### Calculated formation energy, volume per atom and maximum atomic spin moment for crystals of space group P6_3mc

The table lists the formation energy, volume per atom and maximum atomic spin moment of 17 crystals of space group P6_3mc, calculated with PBE in VASP 6.6.1. Mean atomic masses come straight from the formula, not from the calculations.

```
crystal      formation energy (eV/atom)  volume per atom (Å³)  max. spin moment of an atom (μB)  mean atomic mass (u)
Ti3FeCo8                          -0.21                 12.13                              2.17                 55.91
Nb2CrFeCo8                        -0.01                 12.29                              2.69                 63.76
Y8In3Ni                           -0.40                 27.57                              0.00                 92.87
Na6MnAs4                          -0.34                 24.93                              2.11                 44.78
K3Ca3CoSb4                        -0.54                 33.36                              1.28                 71.23
Mg2NiCu                           -0.10                 15.72                              0.00                 42.71
MnInCo4                            0.05                 12.97                              3.47                 67.58
Na3Ca3NiAs4                       -0.73                 24.36                              0.00                 49.78
Ti2Cr2AlN3                        -0.93                 10.86                              2.27                 33.59
Nb2VCo9                           -0.05                 12.09                              1.51                 63.93
Nb2VNi9                           -0.18                 12.21                              1.58                 63.75
FeBC                               0.04                  8.01                              2.52                 26.22
MnInCu4                            0.05                 14.22                              3.95                 70.66
Lu8In3Co                          -0.36                 25.50                              0.00                150.26
La8MnGa3                          -0.28                 29.46                              0.00                114.62
Nb2VFe9                           -0.08                 12.54                              2.70                 61.61
Lu8Ga3Co                          -0.43                 23.43                              0.00                138.99
```

The 4 crystals that contain nickel have a mean maximum atomic spin moment of 0.40 μB. For the others, the mean is 1.90 μB. In most cases, a crystal with a larger maximum atomic spin moment also has a higher formation energy. The tendency does not hold for Ti2Cr2AlN3 and Mg2NiCu: Ti2Cr2AlN3 has the larger maximum atomic spin moment, 2.27 μB against 0.00 μB, but a lower formation energy, -0.93 eV/atom against -0.10 eV/atom.